### Density, maximum zone-centre phonon frequency without LO shift and minimum optical phonon frequency in crystals of three elements from calculations

I calculated the density, maximum zone-centre phonon frequency without LO shift and minimum optical phonon frequency of 6 crystals of three elements with CHGNet 0.3.0. The program used was the chgnet package. The results are collected in the table. The mean atomic mass depends only on the chemical formula. It is therefore not a calculated property.

| crystal | structure | density (g/cm³) | max. phonon at Γ, no LO shift (cm⁻¹) | min. optical phonon at Γ (cm⁻¹) | mean atomic mass (u) |
|---|---|---|---|---|---|
| CsPbCl3 | cubic perovskite | 3.91 | 85.06 | -41 | 89.3 |
| Ge2TeS | P4/mmm | 5.28 | 65.59 | -238 | 76.2 |
| GaInSb2 | P-4m2 | 5.35 | 135.72 | 38 | 107.0 |
| CeSO | half-Heusler | 5.48 | 273.06 | 76 | 62.7 |
| ZrGeO4 | Pmn2_1 | 5.48 | 751.11 | 98 | 38.0 |
| MgNiBi | half-Heusler | 7.88 | 163.54 | 82 | 97.3 |

The minimum optical phonon frequency ranges from -238 cm⁻¹ for Ge2TeS to 98 cm⁻¹ for ZrGeO4. Crystals with a higher maximum zone-centre phonon frequency without LO shift tend to have a higher minimum optical phonon frequency as well. This is a general trend and not a strict rule. The trend does not hold for CeSO and MgNiBi. CeSO has a maximum zone-centre phonon frequency without LO shift of 273.06 cm⁻¹, while MgNiBi has 163.54 cm⁻¹. However, CeSO has a minimum optical phonon frequency of 76 cm⁻¹, which is lower than the 82 cm⁻¹ of MgNiBi. The table lists the phonon frequencies. Imaginary frequencies are written in it as negative values. Such a frequency shows that the structure is not stable in this form.